## Point defects in crystals that contain cadmium: change in volume per atom and maximum gap near the Fermi level

Below are PBEsol results for 11 point defects in crystals that contain cadmium. The calculations were run in VASP 6.6.1 and give the change in volume per atom and maximum gap near the Fermi level of each crystal.

| crystal | crystal structure | defect | change in volume (%) | max. gap near the Fermi level (eV) |
|---|---|---|---|---|
| CsCdAs3O6 | R3 | 8.33% F | 9.0 | 1.72 |
| Cd4Se3S | P-43m | In-doped, cell of 32 atoms | 1.1 | 0.47 |
| ZnCd3Se2S2 | P3m1 | Mg-doped, cell of 32 atoms | 0.9 | 0.72 |
| MgZn4CdO6 | Pmm2 | Ga-doped, cell of 24 atoms | 0.6 | 0.41 |
| MgZn2CdO4 | R3m | Sn-doped, cell of 32 atoms | 0.5 | 0.43 |
| CaCd2P2 | P-3m1 | Na-doped, cell of 30 atoms | 0.0 | 0.90 |
| Zn2CdTeS2 | P3m1 | P-doped, cell of 36 atoms | −0.8 | 0.22 |
| Cd4SeS3 | P3m1 | 6.25% Au | −0.8 | 0.53 |
| Cd5Se2S3 | I-4m2 | 10% Ag | −1.2 | 0.56 |
| CdAs2O6 | P-31m | Si-doped, cell of 27 atoms | −1.5 | 2.31 |
| ZnCdTe2 | P3m1 | 5.56% As | −1.6 | 0.73 |

Knowing the change in volume per atom of a crystal in this table does not help predict its maximum gap near the Fermi level. Of all crystals listed, CsCdAs3O6 with 8.33% F has the largest change in volume per atom (9.0 %). ZnCdTe2 with 5.56% As has the smallest change in volume per atom (−1.6 %).